## Results: mean nearest-neighbour distance, formation energy, band gap and density of states near the Fermi level of crystals of space group I-4m2

All 8 crystals of space group I-4m2 in the table were calculated in VASP with MS2, and the mean nearest-neighbour distance, formation energy, band gap and density of states near the Fermi level given are the resulting values.

| crystal | mean nearest-neighbour distance (Å) | formation energy (eV/atom) | band gap (eV) | DOS within 0.2 eV of the Fermi level (states/eV per atom) |
|---|---|---|---|---|
| Ge4Sn | 2.527 | 0.0376 | 0.0 | 0.0 |
| ZrPtRuSi2 | 2.467 | −0.8194 | 0.0 | 0.4 |
| TaWO4 | 1.992 | −2.2506 | 0.0 | 0.2 |
| NbWO4 | 2.002 | −2.1485 | 0.0 | 0.2 |
| TiWO4 | 1.956 | −2.4713 | 0.0 | 0.3 |
| HfPtRuSi2 | 2.449 | −0.7188 | 0.0 | 0.3 |
| AlSb2As3 | 2.597 | 0.0984 | 0.0 | 0.3 |
| VWO4 | 1.938 | −2.1603 | 0.0 | 0.3 |

AlSb2As3 has the highest formation energy in the table, at 0.0984 eV/atom, while TiWO4 has the lowest formation energy, at −2.4713 eV/atom. Broadly speaking, crystals whose mean nearest-neighbour distance is larger mostly have a higher formation energy too. This does not hold for ZrPtRuSi2 and HfPtRuSi2. The mean nearest-neighbour distance of ZrPtRuSi2 is larger (2.467 Å against 2.449 Å), but its formation energy of −0.8194 eV/atom is lower than the −0.7188 eV/atom of HfPtRuSi2.